## Crystals of space group Cmm2 that contain oxygen, calculated formation energy, maximum atomic spin moment, lattice parameter c and lattice parameter b

All values in this table were calculated with r2SCAN, using VASP. It covers the formation energy, maximum atomic spin moment, lattice parameter c and lattice parameter b of 8 crystals of space group Cmm2 that contain oxygen. No conclusion was drawn on whether all listed crystals could be made, since calculations of this kind did not address that, and some were hypothetical.

```
crystal	formation energy (eV/atom)	max. spin moment of an atom (μB)	c (Å)	b (Å)
Hf2TiNbO8	-3.465	0.590	6.28	6.761
Ti2NbVO8	-3.091	1.694	6.01	6.565
Zr2NbVO8	-3.261	1.798	6.30	6.783
Hf2TaVO8	-3.407	1.830	6.27	6.730
Nb2VWO8	-2.663	1.995	5.87	6.848
TaNb2VO8	-2.893	2.307	6.13	6.763
Hf2NbFeO8	-3.129	4.143	6.26	6.755
TaFeO4	-2.492	4.164	9.16	6.655
```

The maximum atomic spin moment ranged from 0.590 μB for Hf2TiNbO8 to 4.164 μB for TaFeO4. As a rule, where the formation energy was higher, the maximum atomic spin moment was larger too. The trend did not hold for Ti2NbVO8 compared with Hf2TaVO8. Although Ti2NbVO8 had the higher formation energy (-3.091 eV/atom versus -3.407 eV/atom), its maximum atomic spin moment (1.694 μB) was smaller than that of Hf2TaVO8 (1.830 μB). The formation energy of Ti2NbVO8 (-3.091 eV/atom) was close to that of Hf2NbFeO8 (-3.129 eV/atom), while the maximum atomic spin moment differed markedly, at 1.694 μB and 4.143 μB.